In the table below are the band gaps of 7 crystals that contain oxygen. These values were not taken from elsewhere but calculated by us with AM05 in Quantum ESPRESSO. Structural relaxation had already been carried out with PBE before these values were calculated. Unlike the other columns, the mean atomic mass was not calculated but taken from the formula of each crystal.

```
crystal,structure,mean atomic mass (u),band gap (eV)
NbAg2AuO4,P-6m2,71.20,0.0
InSbS2O2,Cmmm,55.45,0.0
Co3Au3O8,R32,63.98,0.0
ScIn3O6,P-3m1,48.54,1.1
ZrTiO4,P2/c,33.85,2.8
NaLaZr2O6,I-42m,44.03,3.7
Sc2Si2O7,C2/m,23.46,4.3
```

Looking across the table, the band gap and the mean atomic mass mostly move in opposite directions, so that a larger band gap usually comes with a lower mean atomic mass. This tendency does not hold everywhere. NaLaZr2O6 has a larger band gap than ZrTiO4 (3.7 eV against 2.8 eV), yet its mean atomic mass of 44.03 u is higher than the 33.85 u of ZrTiO4.